**Crystals of space group R3m that contain tellurium: c-axis thermal expansion coefficient at 300 K, entropy at 298 K and lattice parameter a from calculation**

UPET calculations at the PET-OMAD-S level supplied the c-axis thermal expansion coefficient at 300 K, entropy at 298 K and lattice parameter a of the 6 crystals of space group R3m that contain tellurium collected here.

| crystal | c-axis thermal expansion coefficient at 300 K (×10⁻⁶/K) | entropy at 298 K (J/(K·mol of atoms)) | a (Å) |
|---|---|---|---|
| ZnBeTeSe | 5.50 | 31 | 3.9784 |
| Zn2TeS | 25.91 | 36 | 4.0454 |
| Zn2TeSe | 15.88 | 39 | 4.1436 |
| GeTe | -2.11 | 44 | 4.1524 |
| MgPbTeSe | 7.16 | 45 | 4.2039 |
| SnTe | 16.15 | 50 | 4.4422 |

Ranked by lattice parameter a, the crystals fall in exactly the same order as when ranked by entropy at 298 K.